For 14 selenium-doped crystals, the table gives the substitution energy and gap between filled and empty levels as calculated with r2SCAN in GPAW.

```
crystal,crystal structure,defect,substitution energy (eV),gap between filled and empty levels (eV)
Zr3HfSi4S4,I4mm,"Se-doped, cell of 24 atoms",0.64,0.000
SiC,P6_3mc,"Se-doped, cell of 32 atoms",6.56,0.000
Cd5Te4S,R3m,"Se-doped, cell of 30 atoms",-0.38,0.707
Rb2Te,antifluorite,"Se-doped, cell of 24 atoms",-0.09,2.244
ZnTe,zinc blende,"Se-doped, cell of 32 atoms",-0.43,1.748
CuCl,zinc blende,"Se-doped, cell of 32 atoms",0.69,0.000
CuAgS,Pnma,"Se-doped, cell of 24 atoms",0.23,0.644
Al3SbAsP,P3m1,"Se-doped, cell of 24 atoms",0.63,0.000
ZrHfSn2S8,C2/m,"Se-doped, cell of 24 atoms",0.32,0.592
BaNa2S2,P-3m1,"Se-doped, cell of 30 atoms",0.14,3.459
Al2GaSb3,I-4m2,"Se-doped, cell of 30 atoms",0.15,0.000
MgCdS2,P3m1,"Se-doped, cell of 36 atoms",0.33,2.449
B2PN,P-4m2,"Se-doped, cell of 32 atoms",2.85,0.000
GeN2,Pa-3,"Se-doped, cell of 24 atoms",6.33,0.000
```

The substitution energy ranges from −0.43 eV for Se-doped ZnTe to 6.56 eV for Se-doped SiC. The table shows a tendency for gap between filled and empty levels to fall where substitution energy rises. Compare Se-doped BaNa2S2 with Se-doped ZnTe: Se-doped BaNa2S2 has the higher substitution energy, 0.14 eV against −0.43 eV, while its gap between filled and empty levels of 3.459 eV is larger than the 1.748 eV of Se-doped ZnTe. A mean substitution energy of −0.30 eV holds for the 3 crystals that contain tellurium, against 1.72 eV for the remaining ones. The defect energies assume neutral defects and atoms exchanged with the pure elements.